The table lists the volume per atom and density of 9 elemental crystals, calculated with rVV10 in VASP.

| crystal | volume per atom (Å³) | density (g/cm³) |
|---|---|---|
| Te (P3_121) | 35.74 | 5.9 |
| Sn (Pm-3m) | 30.47 | 6.5 |
| Sn (I4_1/amd) | 29.56 | 6.7 |
| Sn (fcc) | 29.17 | 6.8 |
| Sn (Immm) | 28.94 | 6.8 |
| Si (P6_3/mmc) | 20.62 | 2.3 |
| Au (fcc) | 18.67 | 17.5 |
| Mo (bcc) | 16.19 | 9.8 |
| Ni (fcc) | 11.07 | 8.8 |

Density and volume per atom mostly move in opposite directions here. Compare Sn (I4_1/amd) and Si: the density is 6.7 g/cm³ against 2.3 g/cm³, the volume per atom 29.56 Å³ against 20.62 Å³, so Sn (I4_1/amd) combines a higher density with a volume per atom that is larger. Sn (I4_1/amd) takes up more volume per atom than Si but is still denser. The cause is the heavier atoms of Sn (I4_1/amd), with a mean mass of 119 u compared with 28 u.